This table covers 16 point defects in crystals that contain aluminium. For each, it gives the distance to the site's neighbours and change in volume per atom, calculated with PET-OMat-S in UPET 0.3.1.

```
crystal,crystal structure,defect,mean distance to neighbours (Å),change in volume (%)
GaAlAs2,Cm,8.33% Si,2.410,-0.382
V3Al,Pm-3n,12.5% Ga,2.689,-0.171
AlCo,P4/mmm,"Zn-doped, −2% biaxial strain in the (001) plane, cell of 32 atoms",2.474,-0.126
Al3Pt5,Pbam,"Zn-doped, cell of 32 atoms",2.766,-0.029
AlInO3,R32,"W-doped, cell of 40 atoms",2.183,0.053
Al2FeIr,Heusler,12.5% Zn,2.567,0.645
AlGa2SbAs2,P3m1,"Mg-doped, cell of 24 atoms",2.682,0.757
Al2PtRu,Heusler,25% Ga,2.634,0.917
AlP,zinc blende,6.25% Br,2.733,1.233
GaAl3N4,Pm,"Mg-doped, cell of 32 atoms",2.062,1.767
Al3Ga2In3N8,Pm,12.5% C,2.061,2.009
AlFe3,Cu3Au type,8.33% Pd,2.637,2.090
MnAl12,Im-3,"Sn-doped, cell of 26 atoms",2.893,2.161
Al5Ga2InN8,P-42m,"Sn-doped, cell of 32 atoms",2.064,2.365
AlNi,CsCl type,"Ti-doped, cell of 32 atoms",2.613,2.512
InAlN2,Cm,"Sb-doped, cell of 36 atoms",2.484,6.208
```

For distance to the site's neighbours, Sn-doped MnAl12 stands at the top with 2.893 Å. Al3Ga2In3N8 with 12.5% C stands at the bottom with 2.061 Å. Distance to the site's neighbours and change in volume per atom vary without a clear pattern across the table. Zn-doped AlCo and Sb-doped InAlN2 have nearly the same distance to the site's neighbours, 2.474 Å and 2.484 Å. Their changes in volume per atom differ clearly: -0.126 % and 6.208 %.